Crystals that contain gallium: mean nearest-neighbour distance and density

Calculations with PBEsol, performed in GPAW, yield the mean nearest-neighbour distance and density of the 9 crystals that contain gallium listed below.

| crystal | structure | mean nearest-neighbour distance (Å) | density (g/cm³) |
|---|---|---|---|
| Ga6Bi5Sb | Cm | 2.71 | 7.0 |
| Ti3BeGa2 | P-3m1 | 2.62 | 5.6 |
| Li2GaPd | F-43m | 2.61 | 5.7 |
| Li8AlGa3Rh4 | P-43m | 2.56 | 5.5 |
| AlGaIn2SbAs3 | Amm2 | 2.54 | 5.2 |
| Al2GaIn2As5 | Cm | 2.49 | 4.9 |
| AlGa4As5 | I-4 | 2.46 | 4.9 |
| AlGa3P4 | P-43m | 2.37 | 3.6 |
| KGaF4 | I-4m2 | 1.98 | 3.2 |

The highest density in the table belongs to Ga6Bi5Sb, with 7.0 g/cm³, and the lowest to KGaF4, with 3.2 g/cm³. A larger mean nearest-neighbour distance goes, as a rule, with a higher density. Of Ti3BeGa2 and Li2GaPd, it is Ti3BeGa2 that has the larger mean nearest-neighbour distance (2.62 Å, against 2.61 Å for Li2GaPd). Its density, however, is lower: 5.6 g/cm³ against 5.7 g/cm³.